This entry records band gap, mean nearest-neighbour distance, surface energy and ionisation energy for 11 films that contain phosphorus. None of the values are measured: each comes from an r2SCAN calculation in the unnamed code.

| crystal | crystal structure | film | band gap (eV) | mean nearest-neighbour distance (Å) | surface energy (J/m²) | ionisation energy (eV) |
|---|---|---|---|---|---|---|
| MgSiP2(110) | I-42d | 16.2 Å | 1.4 | 2.30 | 0.899 | 5.634 |
| MgZn2P2(11-20) | P-3m1 | 9.8 Å | 1.0 | 2.44 | 0.887 | 4.784 |
| Al2In2P3N(11-20) | P3m1 | 5.8 Å | 1.3 | 2.25 | 0.845 | 5.567 |
| HgP4(010) | P2_1/c | 10.4 Å | 0.7 | 2.26 | 0.721 | 5.101 |
| AlInP2(11-20) | R3m | 4.0 Å | 2.4 | 2.36 | 0.658 | 5.976 |
| AlGaIn2P4(010) | Cm | 4.0 Å | 2.3 | 2.34 | 0.654 | 5.833 |
| Al4SbAsP2(11-20) | R3m | 4.1 Å | 2.3 | 2.35 | 0.625 | 5.886 |
| Al2SbP(11-20) | P3m1 | 14.3 Å | 1.0 | 2.43 | 0.532 | 4.941 |
| Ba4P2O(110) | Cmce | 6.5 Å | 1.1 | 2.76 | 0.500 | 2.523 |
| K4ZnP2(11-20) | R-3m | 13.9 Å | 0.8 | 2.78 | 0.349 | 2.808 |
| Cd2PCl(11-20) | R3m | 4.3 Å | 2.3 | 2.47 | 0.222 | 5.847 |

For ionisation energy, the extremes are AlInP2(11-20) at 5.976 eV and Ba4P2O(110) at 2.523 eV, the former being the highest and the latter the lowest in the set. Where the band gap is larger, the ionisation energy is mostly higher as well, though not in every case.

Compare Ba4P2O(110) and HgP4(010). Although Ba4P2O(110) has the larger band gap (1.1 eV, with 0.7 eV for HgP4(010)), its ionisation energy is lower, at 2.523 eV against 5.101 eV. Of the crystals listed, 5 contain aluminium. Their mean ionisation energy is 5.641 eV, whilst the others come to 4.450 eV.